## Table of mean nearest-neighbour distance, density of states near the Fermi level and band gap for films that contain phosphorus

The table lists the mean nearest-neighbour distance, density of states near the Fermi level and band gap of 7 films that contain phosphorus. All values were calculated with PBEsol in GPAW.

| crystal | crystal structure | film | mean nearest-neighbour distance (Å) | DOS within 0.2 eV of the Fermi level (states/eV per atom) | band gap (eV) |
|---|---|---|---|---|---|
| Ba2P(10-11) | R-3m | 11.7 Å | 3.078 | 0.556 | 0.000 |
| Ni3P2Te4(10-10) | – | 10 Å, P at the surface | 2.374 | 0.496 | 0.000 |
| MoP(11-20) | WC type | 4.8 Å | 2.398 | 0.414 | 0.000 |
| CoP(001) | – | 11 Å, P at the surface | 2.183 | 0.407 | 0.000 |
| WP2(010) | Cmc2_1 | 16.7 Å | 2.275 | 0.324 | 0.000 |
| Ni3B2P(001) | – | 9 Å, P at the surface | 2.001 | 0.315 | 0.000 |
| MoP2(010) | Cmc2_1 | 11.1 Å | 2.268 | 0.260 | 0.000 |

- Ba2P(10-11) has the largest mean nearest-neighbour distance in the table, 3.078 Å. Ni3B2P(001) has the smallest mean nearest-neighbour distance, 2.001 Å.
- In most cases a larger mean nearest-neighbour distance goes with a higher density of states near the Fermi level. This is a tendency, not a law.
- Compare MoP(11-20) and Ni3P2Te4(10-10). The mean nearest-neighbour distance of MoP(11-20) is larger: 2.398 Å against 2.374 Å. But its density of states near the Fermi level is lower: 0.414 states/eV per atom against 0.496 states/eV per atom.